Results for crystals of space group C2/m: maximum atomic spin moments

The maximum atomic spin moments of 9 crystals of space group C2/m were computed in SIESTA 5.4.2 at the WC level and are listed here. The crystal structures were relaxed beforehand with PBE. The mean atomic mass column is derived from each formula rather than computed.

| crystal | mean atomic mass (u) | max. spin moment of an atom (μB) |
|---|---|---|
| Sr2ZrRuO6 | 46.4 | 1.32 |
| ZrRuPb2O6 | 70.3 | 1.32 |
| Ca2ZrRuO6 | 36.8 | 1.35 |
| Fe3Ni2 | 57.0 | 2.65 |
| Fe3Ni4 | 57.5 | 2.73 |
| FeCo2Pt3 | 126.5 | 3.12 |
| Cr2NiTe4 | 96.2 | 3.22 |
| Fe3Ni2AgPt6 | 130.3 | 3.25 |
| Fe3NiAg2Pt6 | 134.4 | 3.30 |

Averaged over the 3 crystals that contain oxygen, the maximum atomic spin moment is 1.33 μB, against 3.04 μB for the rest. Crystals with a higher mean atomic mass mostly have a larger maximum atomic spin moment as well. Compare ZrRuPb2O6 with Fe3Ni2: the mean atomic mass is 70.3 u against 57.0 u, while the maximum atomic spin moment is 1.32 μB against 2.65 μB, so ZrRuPb2O6 has the smaller maximum atomic spin moment despite the higher mean atomic mass.

Calculations of this kind do not show whether all of these crystals can be made. Some exist only on paper.